Electron affinity and minimum direct gap for films with (110) faces

The table below gives calculated electron affinity and minimum direct gap for 8 films with (110) faces, obtained with RPBE+D3 as implemented in GPAW. Before these calculations, all geometries had been optimised using PBEsol.

```
crystal       crystal structure                    film  electron affinity (eV)  minimum direct gap (eV)
InP(110)                      –   8 Å, P at the surface                     3.8                    1.397
AlSb(110)           zinc blende                  10.9 Å                     4.0                    1.203
In2SbP(110)                   –  8 Å, Sb at the surface                     3.6                    0.795
Rb3I2Br(110)             P4/mmm                   9.1 Å                     1.5                    3.388
SiO2(110)                 I-42d                   7.1 Å                     3.5                    4.243
InAs(110)           zinc blende                  10.8 Å                     4.0                    0.752
BaTe(110)             rock salt                  19.7 Å                     2.5                    1.389
MgO(110)              rock salt                  10.4 Å                     2.4                    2.112
```

As a rule, though not without exception, a larger electron affinity is accompanied by a smaller minimum direct gap in this set. The trend does not hold for SiO2(110) and MgO(110). Although SiO2(110) has the larger electron affinity of the two (3.5 eV versus 2.4 eV), its minimum direct gap of 4.243 eV is larger than that of MgO(110) (2.112 eV). The mean electron affinity is 3.8 eV for the 3 crystals that contain indium and 2.8 eV for those that do not.